### Data on volume per atom and Young's modulus for crystals that contain palladium

Calculations with MACE-MPA-0 in MACE 0.3.16 give the volume per atom and Young's modulus of 11 crystals that contain palladium, collected in the table.

```
crystal        structure  volume per atom (Å³)  Young's modulus (GPa)
MnCo3Pd2Pt2         Pmmm                 13.72                 209.31
Co2PdPtSi4            Pm                 13.29                 206.87
MnFeNi3Pd3          Amm2                 13.28                 196.37
Pd3Ir3Si2Ge          P-6                 14.50                 184.94
AuPd3Pt             Pmmn                 15.97                 133.53
Au3Pd         Cu3Au type                 17.34                  92.53
Pd3Pt3Sb2          I-4m2                 17.03                  90.16
NiPdGe2             P4mm                 14.76                  70.05
Co2PdRu2Si10         R3m                 14.48                  66.98
Pd2TeS3             P2_1                 18.94                  64.07
Ag2PdSn            F-43m                 18.26                  39.05
```

At the extremes of volume per atom lie Pd2TeS3, with 18.94 Å³, and MnFeNi3Pd3, with 13.28 Å³. In most cases, the Young's modulus is lower where the volume per atom is larger. Compared with Co2PdRu2Si10, AuPd3Pt has a larger volume per atom, 15.97 Å³ against 14.48 Å³, and nevertheless a higher Young's modulus, 133.53 GPa against 66.98 GPa. The 3 crystals that contain cobalt have a mean volume per atom of 13.83 Å³, the others one of 16.26 Å³. Although Pd3Ir3Si2Ge and Co2PdRu2Si10 share almost the same volume per atom (14.50 Å³, 14.48 Å³), their Young's moduli differ clearly, at 184.94 GPa and 66.98 GPa.